# Point defects in crystals that contain gallium: outward shift of the neighbours, maximum shift of a host atom and defect formation energy

Here are outward shift of the neighbours, maximum shift of a host atom and defect formation energy of 15 point defects in crystals that contain gallium. Every number comes from a PBEsol calculation in VASP.

```
crystal,crystal structure,defect,mean outward shift of neighbours (Å),max. shift of a host atom (Å),defect formation energy (eV)
GaIn2P3,Imm2,"In-on-Ga antisite, cell of 30 atoms",0.144,0.152,0.4
ScAlGaInN4,P2/m,"In-on-Al antisite, cell of 32 atoms",0.119,0.126,3.4
Ga5Sb2As2P,R3m,"As-on-Ga antisite (site 3 of 5), cell of 30 atoms",0.109,0.283,1.5
GaAlN2,P4/mmm,"Ga vacancy, +0.8% biaxial strain in the (001) plane, cell of 31 atoms",0.089,0.101,4.6
Ga2InCuO4,P-6m2,"Cu-on-Ga antisite, cell of 32 atoms",0.032,0.036,3.6
Al2Ga6AsP7,P3m1,"P-on-Ga antisite (site 2 of 6), cell of 48 atoms",0.026,0.043,2.5
YAl2GaN4,P-42m,"Y vacancy, cell of 31 atoms",0.003,0.061,8.0
Na2AlGaO4,C2/m,"O vacancy (next to 2 Al and 1 Ga), cell of 31 atoms",-0.030,0.327,6.0
Zn2AlGa3O8,R-3m,"O vacancy (next to 3 Ga and 1 Zn), cell of 27 atoms",-0.109,0.336,4.9
Al2Ga2InAs5,R3m,"As vacancy (next to 4 Ga), cell of 29 atoms",-0.211,0.575,3.2
GaIn3Sb4,Amm2,"Ga vacancy, cell of 31 atoms",-0.333,0.416,2.0
Ga4InSb5,R3m,"Ga vacancy (site 3 of 4), cell of 29 atoms",-0.339,0.440,1.9
AlGa3As2N2,Cmm2,"N-on-As antisite, cell of 32 atoms",-0.357,0.395,-1.0
AlGa2Sb2P,P3m1,"Al vacancy, cell of 23 atoms",-0.371,0.377,1.8
AlGa5As2N4,P3m1,"As vacancy (next to 3 Al and 1 Ga), cell of 35 atoms",-0.394,0.511,-0.9
```

Of all entries, the As vacancy in Al2Ga2InAs5 has the largest maximum shift of a host atom, at 0.575 Å. The Cu-on-Ga antisite in Ga2InCuO4 has the smallest, at 0.036 Å. Sorting by maximum shift of a host atom roughly reverses the order by outward shift of the neighbours, with a larger maximum shift of a host atom usually meaning a smaller outward shift of the neighbours. The tendency breaks for the In-on-Ga antisite in GaIn2P3 and the Cu-on-Ga antisite in Ga2InCuO4. Although the maximum shift of a host atom of the In-on-Ga antisite in GaIn2P3 (0.152 Å) is larger than that of the Cu-on-Ga antisite in Ga2InCuO4 (0.036 Å), the outward shift of the neighbours of the In-on-Ga antisite in GaIn2P3 (0.144 Å) is larger than that of the Cu-on-Ga antisite in Ga2InCuO4 (0.032 Å). Defect energies are for neutral defects, with atoms exchanged with the pure elements.